Here we compare 9 crystals of space group R-3m that contain phosphorus. For each one the table gives the shear modulus, elastic constant C13 and volume per atom. The values come from PBEsol calculations in the unnamed plane-wave code.

| crystal | shear modulus (GPa) | C13 (GPa) | volume per atom (Å³) |
|---|---|---|---|
| Ta2BP | 132.3 | 163.9 | 13.9 |
| TaNb3P4 | 87.3 | 156.5 | 15.8 |
| Ni3Sn2P2 | 42.0 | 85.7 | 15.1 |
| Sc2PSe | 63.7 | 62.9 | 18.9 |
| In2AsP | 32.3 | 62.5 | 21.4 |
| SrHfP2 | 53.8 | 56.5 | 21.9 |
| Pb6As3P | 10.6 | 38.2 | 32.2 |
| K4PCl | 6.2 | 6.7 | 37.3 |
| K4PBr | 6.1 | 6.4 | 39.5 |

The table shows a trend. The volume per atom is usually smaller in crystals whose elastic constant C13 is higher. An exception is TaNb3P4 against Ni3Sn2P2. Its elastic constant C13 is higher (156.5 GPa against 85.7 GPa), yet its volume per atom is larger (15.8 Å³ against 15.1 Å³).